# Calculated density of states near the Fermi level, distance to the site's neighbours and change in volume per atom of point defects in crystals that contain germanium

Listed below are 16 point defects in crystals that contain germanium. For each, the density of states near the Fermi level, distance to the site's neighbours and change in volume per atom were calculated with PBE, using the unnamed plane-wave code.

```json
[
  {"crystal": "LaIrGe3", "crystal structure": "I4mm", "defect": "Sb-doped, cell of 25 atoms", "DOS within 0.4 eV of the Fermi level (states/eV per atom)": 0.34, "mean distance to neighbours (Å)": 2.566, "change in volume (%)": 1.956},
  {"crystal": "SiGe5Sn2", "crystal structure": "R3m", "defect": "12.5% Bi", "DOS within 0.4 eV of the Fermi level (states/eV per atom)": 0.13, "mean distance to neighbours (Å)": 2.761, "change in volume (%)": 1.432},
  {"crystal": "Co2Ni2Si7Ge", "crystal structure": "Fmm2", "defect": "In-doped, cell of 24 atoms", "DOS within 0.4 eV of the Fermi level (states/eV per atom)": 0.27, "mean distance to neighbours (Å)": 2.509, "change in volume (%)": 3.287},
  {"crystal": "SiGe5Sn4", "crystal structure": "Imm2", "defect": "5% Sb", "DOS within 0.4 eV of the Fermi level (states/eV per atom)": 0.13, "mean distance to neighbours (Å)": 2.693, "change in volume (%)": 0.369},
  {"crystal": "SnGeSiC", "crystal structure": "Pm", "defect": "16.7% B", "DOS within 0.4 eV of the Fermi level (states/eV per atom)": 0.09, "mean distance to neighbours (Å)": 2.132, "change in volume (%)": 1.059},
  {"crystal": "Co3Ge2", "crystal structure": "P-6m2", "defect": "Si-doped, cell of 30 atoms", "DOS within 0.4 eV of the Fermi level (states/eV per atom)": 1.04, "mean distance to neighbours (Å)": 2.479, "change in volume (%)": -0.611},
  {"crystal": "Si4GeSn3", "crystal structure": "Cm", "defect": "Sb-doped, cell of 32 atoms", "DOS within 0.4 eV of the Fermi level (states/eV per atom)": 0.14, "mean distance to neighbours (Å)": 2.724, "change in volume (%)": 1.718},
  {"crystal": "SrGe2PbO6", "crystal structure": "P4/mmm", "defect": "Y-doped, cell of 40 atoms", "DOS within 0.4 eV of the Fermi level (states/eV per atom)": 0.03, "mean distance to neighbours (Å)": 2.651, "change in volume (%)": 1.244},
  {"crystal": "WSiGe", "crystal structure": "Cm", "defect": "20% Sb", "DOS within 0.4 eV of the Fermi level (states/eV per atom)": 0.23, "mean distance to neighbours (Å)": 2.761, "change in volume (%)": 3.746},
  {"crystal": "Si2GeSnC2", "crystal structure": "P3m1", "defect": "16.7% Bi", "DOS within 0.4 eV of the Fermi level (states/eV per atom)": 0.13, "mean distance to neighbours (Å)": 2.405, "change in volume (%)": 1.538},
  {"crystal": "ZrCo6Ge6", "crystal structure": "P6/mmm", "defect": "Si-doped, cell of 39 atoms", "DOS within 0.4 eV of the Fermi level (states/eV per atom)": 0.74, "mean distance to neighbours (Å)": 2.375, "change in volume (%)": -0.491},
  {"crystal": "CdGeAs2", "crystal structure": "Amm2", "defect": "Al-doped, cell of 32 atoms", "DOS within 0.4 eV of the Fermi level (states/eV per atom)": 0.29, "mean distance to neighbours (Å)": 2.512, "change in volume (%)": -0.602},
  {"crystal": "SiGe4Sn3", "crystal structure": "P3m1", "defect": "6.25% Sb", "DOS within 0.4 eV of the Fermi level (states/eV per atom)": 0.14, "mean distance to neighbours (Å)": 2.796, "change in volume (%)": 1.904},
  {"crystal": "Si6GeC5", "crystal structure": "Cm", "defect": "As-doped, cell of 36 atoms", "DOS within 0.4 eV of the Fermi level (states/eV per atom)": 0.16, "mean distance to neighbours (Å)": 1.980, "change in volume (%)": 4.164},
  {"crystal": "Ge7Sn", "crystal structure": "Amm2", "defect": "Al-doped, cell of 32 atoms", "DOS within 0.4 eV of the Fermi level (states/eV per atom)": 0.12, "mean distance to neighbours (Å)": 2.477, "change in volume (%)": -1.498},
  {"crystal": "SiGe2Pb", "crystal structure": "Pmn2_1", "defect": "12.5% Bi", "DOS within 0.4 eV of the Fermi level (states/eV per atom)": 0.19, "mean distance to neighbours (Å)": 2.805, "change in volume (%)": 0.679}
]
```

The density of states near the Fermi level ranges from 0.03 states/eV per atom for Y-doped SrGe2PbO6 to 1.04 states/eV per atom for Si-doped Co3Ge2. The density of states near the Fermi level varies without a clear pattern when the crystals are compared by change in volume per atom. Si-doped Co3Ge2 and Al-doped CdGeAs2 have nearly the same change in volume per atom, at -0.611 % and -0.602 %. Their values of the density of states near the Fermi level differ clearly, at 1.04 states/eV per atom and 0.29 states/eV per atom. A mean density of states near the Fermi level of 0.68 states/eV per atom holds for the 3 crystals that contain cobalt. The remaining crystals give a mean of 0.16 states/eV per atom.